For 9 crystals that contain caesium, the table gives the maximum atomic spin moment, band gap and mean nearest-neighbour distance as calculated with r2SCAN in the unnamed code.

| crystal | max. spin moment of an atom (μB) | band gap (eV) | mean nearest-neighbour distance (Å) |
|---|---|---|---|
| CsFeS2 (Immm) | 3.27 | 1.4 | 2.5500 |
| Cs2NaCoF6 (R-3m) | 3.12 | 0.9 | 2.1978 |
| Cs4NaLiCo2F12 (R3m) | 3.11 | 0.9 | 2.1862 |
| Cs2V2I3Br3 (P-3m1) | 2.67 | 1.5 | 2.9897 |
| CsCoCl3 (P6_3/mmc) | 2.60 | 0.7 | 2.6864 |
| Cs2V2I3Br3 (P-6m2) | 2.58 | 1.7 | 2.9874 |
| CsNiCl3 (P6_3/mmc) | 1.60 | 2.3 | 2.6520 |
| CsRbNi2Cl6 (P-6m2) | 1.60 | 2.3 | 2.6378 |
| Cs2OsBr6 (Fm-3m) | 1.26 | 0.0 | 2.7917 |

For the 3 crystals that contain chlorine, the band gap averages 1.8 eV, compared with 1.1 eV for all others. For these crystals, the band gap gives no clear indication of the maximum atomic spin moment.

Calculations of this kind do not show whether all of these crystals can be made. Some of them exist only on paper.